## Crystals that contain sulfur: Poisson's ratio and effective electron mass

Here are Poisson's ratio and effective electron mass of 13 crystals that contain sulfur. Every number comes from a PBEsol calculation in GPAW.

| crystal | Poisson's ratio | electron mass (mₑ) |
|---|---|---|
| GaAsS4 (I-4) | 0.225 | 0.664 |
| Zn3Al3AsP2S3 (Cm) | 0.287 | 0.189 |
| LiNbS3 (R-3) | 0.261 | 0.835 |
| Be3CdSe3S (R3m) | 0.291 | 0.760 |
| Zn4Te2SeS (P-42m) | 0.299 | 0.102 |
| CaAg2S2 (P-3m1) | 0.315 | 0.149 |
| Li2Ga2TeS3 (C2) | 0.306 | 0.308 |
| Zn2HgSeS2 (P3m1) | 0.343 | 0.076 |
| MgHgS2 (P6_3mc) | 0.374 | 0.113 |
| Zn3Te2S (I-4m2) | 0.302 | 0.106 |
| Sr4SeS3 (Pm-3m) | 0.236 | 0.395 |
| Cd2HgS3 (P3m1) | 0.370 | 0.052 |
| Zn3TeS2 (I-4m2) | 0.307 | 0.132 |

There is an inverse tendency between effective electron mass and Poisson's ratio. Where the effective electron mass is larger, the Poisson's ratio is mostly lower. The tendency breaks for CaAg2S2 and Zn4Te2SeS. Although the effective electron mass of CaAg2S2 (0.149 mₑ) is larger than that of Zn4Te2SeS (0.102 mₑ), the Poisson's ratio of CaAg2S2 (0.315) is higher than that of Zn4Te2SeS (0.299). Another case of this kind concerns LiNbS3 and GaAsS4. Of the two, LiNbS3 has the larger effective electron mass, 0.835 mₑ as opposed to 0.664 mₑ, whereas its Poisson's ratio is higher: 0.261 against 0.225 for GaAsS4.